**Exercise: volume per atom and lattice parameter c of crystals of the WC type that contain nitrogen**

We consider 8 crystals of the WC type that contain nitrogen. For each of them, volume per atom and lattice parameter c were calculated with LAK, using VASP.

```
crystal,volume per atom (Å³),c (Å)
WN,10.3,2.92
ZrN,12.7,2.93
MoN,10.4,2.88
InN,13.5,2.94
VN,8.8,2.66
TaN,11.1,2.92
ScN,12.0,2.84
CrN,8.2,2.61
```

A tendency appears when we sort by the lattice parameter c. As the lattice parameter c becomes larger, the volume per atom mostly becomes larger. WN and ScN run against this tendency. Although WN has the larger lattice parameter c (2.92 Å, compared with 2.84 Å for ScN), its volume per atom of 10.3 Å³ is smaller than the 12.0 Å³ of ScN.